Values of band gap, density and volume per atom for 10 crystals with the zinc-blende structure. They were calculated in the unnamed code with r2SCAN. The mean atomic mass is not a calculated result. It follows from the formula.

```
crystal,band gap (eV),mean atomic mass (u),density (g/cm³),volume per atom (Å³)
SrTe,3.2,108,3.5,51.68
CdSe,1.0,96,5.5,28.84
HfSi,0.3,103,6.2,27.64
KF,5.8,29,1.9,25.32
CoSn,0.0,89,6.2,23.89
OsSe,0.0,135,10.9,20.45
BeSe,3.1,44,4.2,17.19
NaF,6.3,21,2.1,16.22
TiB,0.0,29,3.2,15.19
LiF,8.7,13,2.2,9.87
```

For LiF 8.7 eV, NaF 6.3 eV, KF 5.8 eV, only one element differs, going down its group. Each step lowers the band gap. A larger band gap mostly goes with a lower density in this table. Compare CdSe with TiB. CdSe has the larger band gap (1.0 eV against 0.0 eV), but its density is higher (5.5 g/cm³ against 3.2 g/cm³). Mean band gap: 6.9 eV for the 3 crystals that contain fluorine, 1.1 eV for the rest.